With PW91 in ABINIT 10.8.3, the densities of states near the Fermi level were calculated for 6 crystals of space group R3m. The results are listed in the table. The crystal structures were relaxed beforehand with PBE. This is a different method. The mean atomic mass is fixed by the formula. It is not obtained from the calculations. The calculations leave open whether all of these crystals can be made. Some are known only on paper.

```
crystal   DOS within 0.2 eV of the Fermi level (states/eV per atom)  mean atomic mass (u)
Si6SnC                                                          0.1                 37.40
SrAg4TeC                                                        0.3                 94.10
TiWCN                                                           0.3                 64.43
TiMoCN                                                          0.4                 42.46
SrAu4TeC                                                        0.6                145.02
YbTlSeS                                                         1.8                122.12
```

When the crystals are compared, a higher mean atomic mass is usually matched by a higher density of states near the Fermi level. SrAg4TeC is an exception. Its mean atomic mass is higher than that of TiMoCN (94.10 u against 42.46 u). Yet its density of states near the Fermi level, 0.3 states/eV per atom, is lower than that of TiMoCN, 0.4 states/eV per atom. At the top of the range in density of states near the Fermi level stands YbTlSeS, with 1.8 states/eV per atom. At the bottom stands Si6SnC, with 0.1 states/eV per atom.